## Point defects in crystals that contain magnesium, calculated distance to the site's neighbours and change in volume per atom

The following table contains calculated values of the distance to the site's neighbours and change in volume per atom for 7 point defects in crystals that contain magnesium. The calculations were carried out in VASP with PBEsol.

\begin{tabular}{lrrrr}
\hline
crystal & crystal structure & defect & mean distance to neighbours (Å) & change in volume (\%) \\
\hline
MgF2 & P4\_2/mnm & Sb-doped, cell of 24 atoms & 2.3111 & 7.935 \\
MgTiAu2Ge2 & R3m & 12.5\% Sb & 2.7143 & 1.865 \\
MgPbSeS & P-6m2 & 25\% Al, +1.6\% biaxial strain in the (0001) plane & 2.7250 & 1.556 \\
Mg2SeS & R-3m & As-doped, cell of 32 atoms & 2.6715 & 1.166 \\
MgCd3Se2S2 & P3m1 & Au-doped, cell of 32 atoms & 2.5470 & -0.215 \\
MgMoN2 & P6\_3/mmc & V-doped, cell of 32 atoms & 2.0701 & -0.706 \\
MgAl3 & Cmmm & Ga-doped, cell of 32 atoms & 2.8838 & -0.870 \\
\hline
\end{tabular}

In this set, the distance to the site's neighbours is largest for Ga-doped MgAl3 and smallest for V-doped MgMoN2, with values of 2.8838 Å and 2.0701 Å. No consistent connection is found between the change in volume per atom and the distance to the site's neighbours of the crystals listed.